The table lists the densities of states near the Fermi level of 10 crystals that contain hafnium, calculated with LDA in GPAW 26.7.0. Before these calculations, the structures were relaxed with PBE. The mean atomic mass needs no calculation beyond the formula itself.

| crystal | DOS within 0.2 eV of the Fermi level (states/eV per atom) | mean atomic mass (u) |
|---|---|---|
| ScHfN2F (P-6m2) | 0.3 | 54 |
| HfTi3Si4 (Pmm2) | 0.6 | 54 |
| HfNbVSi6 (P2) | 0.3 | 55 |
| Zr2HfN3 (I4/mmm) | 0.3 | 67 |
| HfTaAlC (P-3m1) | 0.3 | 100 |
| HfVGe (I4/mmm) | 0.5 | 101 |
| Zr4Hf3Ge (Pmm2) | 1.0 | 122 |
| ZrHfIr6B (P4mm) | 0.4 | 159 |
| Hf6BiSb (P-6m2) | 1.2 | 175 |
| HfW (Cmmm) | 1.2 | 181 |

There is a general tendency for the density of states near the Fermi level to increase with the mean atomic mass. Compare HfTaAlC with HfTi3Si4: the mean atomic mass is 100 u and 54 u respectively, so HfTaAlC has the higher mean atomic mass, yet its density of states near the Fermi level is lower (0.3 states/eV per atom against 0.6 states/eV per atom). Not every crystal here need be one that can be made, since some exist only on paper, and the calculations do not settle this.